Calculations with MACE-MPA-0 in MACE 0.3.16 yielded the elastic constant C11 and mean nearest-neighbour distance of 18 crystals of four elements, which are listed below.

```
crystal             C11 (GPa)  mean nearest-neighbour distance (Å)
TaW2MoN4 (P-3m1)        655.7                                2.188
ZrMoSiN (R3m)           194.0                                2.289
Mn2NiSnO6 (R3)          288.3                                1.997
ScZnAlC2 (P-4m2)        167.7                                2.226
HfVCN (R3m)             420.9                                2.159
NaLiTa2O6 (R3)          200.6                                2.000
AlGa2In2N5 (R-3m)       356.2                                2.170
K2SrC2O6 (R-3m)         100.2                                1.702
LaScB2O6 (R-3)          235.3                                1.569
AlGaMo4C2 (P-6m2)       293.5                                2.275
MgSc2PbO6 (P-6m2)       168.8                                2.056
SrNb2SnO6 (P4/mmm)      326.7                                2.208
Th2PIO2 (P4mm)          155.5                                2.627
TaNb2Co8Mo (R3m)        334.9                                2.482
BaCu2B2O6 (I4/mcm)      192.6                                1.618
ZnHgTeS (P-4m2)          68.0                                2.568
Zr2HfSiO8 (I-42m)       335.7                                1.912
In3B2As3P2 (R3m)        105.0                                2.305
```

The largest mean nearest-neighbour distance in the table is that of Th2PIO2, at 2.627 Å, whereas LaScB2O6, at 1.569 Å, has the smallest. Within this set, the mean nearest-neighbour distance does not vary in any consistent way with the elastic constant C11. Although ZrMoSiN and BaCu2B2O6 have nearly the same elastic constant C11 (194.0 GPa and 192.6 GPa), their mean nearest-neighbour distance differs markedly (2.289 Å and 1.618 Å).

It should be kept in mind that not all of these crystals are necessarily synthesisable. The calculations do not address this, and some of the structures are purely hypothetical.